Table of maximum atomic spin moment and gap between filled and empty levels for point defects in crystals that contain selenium

Below are 6 point defects in crystals that contain selenium. For each, the table gives maximum atomic spin moment and gap between filled and empty levels as calculated with SCAN+rVV10 in VASP. The calculations use structures relaxed beforehand with r2SCAN.

```
crystal     crystal structure                                      defect  max. spin moment of an atom (μB)  gap between filled and empty levels (eV)
MgMnCr4Se8              F-43m                  Co-doped, cell of 28 atoms                             4.337                                      0.43
Cd5HgSe5S                  R3                  Sb-doped, cell of 48 atoms                             0.217                                      0.18
Cu2ZnSnSe4                I-4                   W-doped, cell of 40 atoms                             1.357                                      0.03
Zn4CdTeSe4                R3m  Se vacancy (site 1 of 4), cell of 29 atoms                             0.000                                      0.02
Sc2Se3                    R-3                  Hf-doped, cell of 40 atoms                             0.154                                      0.00
Ag3SeNO3                  R3c                  Sn-doped, cell of 32 atoms                             0.211                                      0.00
```

The largest maximum atomic spin moment is that of Co-doped MgMnCr4Se8, at 4.337 μB. The smallest maximum atomic spin moment is that of the Se vacancy in Zn4CdTeSe4, at 0.000 μB. The gap between filled and empty levels follows the maximum atomic spin moment in most cases. A larger maximum atomic spin moment tends to mean a larger gap between filled and empty levels. Sn-doped Ag3SeNO3 goes against this: its maximum atomic spin moment is larger than that of the Se vacancy in Zn4CdTeSe4 (0.211 μB against 0.000 μB), yet its gap between filled and empty levels is smaller (0.00 eV against 0.02 eV).